**Maximum shift of a host atom, maximum atomic spin moment and outward shift of the neighbours of point defects in crystals that contain phosphorus**

Here are the maximum shift of a host atom, maximum atomic spin moment and outward shift of the neighbours of 7 point defects in crystals that contain phosphorus, as obtained from PBEsol calculations with GPAW 26.7.0.

```
crystal        crystal structure                                                                  defect  max. shift of a host atom (Å)  max. spin moment of an atom (μB)  mean outward shift of neighbours (Å)
FePO3                        R3m                                             P vacancy, cell of 39 atoms                          0.566                             3.743                                 0.188
Al3Tl3SbAs2P3               P31m                     Tl vacancy (next to 3 P and 1 Sb), cell of 35 atoms                          0.329                             0.218                                -0.301
BaSrPI                       R3m                                            Ba vacancy, cell of 27 atoms                          0.143                             0.168                                 0.133
Al6AsP5                     P3m1                              Al vacancy (site 5 of 6), cell of 35 atoms                          0.153                             0.166                                -0.141
Al2AsP                       R3m  As vacancy, +1.2% biaxial strain in the (0001) plane, cell of 51 atoms                          0.356                             0.106                                -0.272
Li4PH                       C2/c                                             H vacancy, cell of 23 atoms                          0.079                             0.027                                 0.075
GaP                         R-3m                                      Ga-on-P antisite, cell of 28 atoms                          0.099                             0.000                                 0.077
```

There is a tendency for the maximum shift of a host atom to be larger where the maximum atomic spin moment is larger. Compare the Ba vacancy in BaSrPI with the As vacancy in Al2AsP: at 0.168 μB against 0.106 μB, the maximum atomic spin moment of the Ba vacancy in BaSrPI is larger, while its maximum shift of a host atom of 0.143 Å is smaller than the 0.356 Å of the As vacancy in Al2AsP. The extremes of the maximum atomic spin moment are the P vacancy in FePO3 at 3.743 μB and the Ga-on-P antisite in GaP at 0.000 μB.